For 11 crystals that contain lithium, the mean nearest-neighbour distance, density and elastic constant C12 given below were obtained from PBE+D3 calculations carried out in CP2K 2026.2.

\begin{tabular}{lrrr}
\hline
crystal & mean nearest-neighbour distance (Å) & density (g/cm³) & C12 (GPa) \\
\hline
NaLiS (half-Heusler) & 2.65 & 1.8 & 19.02 \\
Li2CdCl4 (spinel) & 2.51 & 2.9 & 31.19 \\
LiIn2AgSe4 (I-4) & 2.55 & 5.1 & 36.63 \\
LiAgS (half-Heusler) & 2.56 & 4.7 & 46.32 \\
CaLi4Se2I2 (P4/mmm) & 2.64 & 3.4 & 21.57 \\
Li3In (Fm-3m) & 2.85 & 3.2 & 20.93 \\
BaLi2 (P6/mmm) & 3.36 & 2.2 & 6.30 \\
LiAgBrCl (P4/mmm) & 2.76 & 4.5 & 29.65 \\
SrLi4Se2I2 (P4/mmm) & 2.68 & 3.5 & 20.86 \\
LiAgF2 (R-3m) & 2.04 & 5.2 & 26.23 \\
LiCl (rock salt) & 2.55 & 2.1 & 20.32 \\
\hline
\end{tabular}

Density and elastic constant C12 are positively correlated in this set: crystals whose density is higher mostly have a higher elastic constant C12. SrLi4Se2I2 and Li2CdCl4 run counter to this tendency. With 3.5 g/cm³, SrLi4Se2I2 has a higher density than Li2CdCl4 with 2.9 g/cm³, but a lower elastic constant C12: 20.86 GPa compared with 31.19 GPa. The elastic constant C12 ranges from 6.30 GPa for BaLi2 to 46.32 GPa for LiAgS.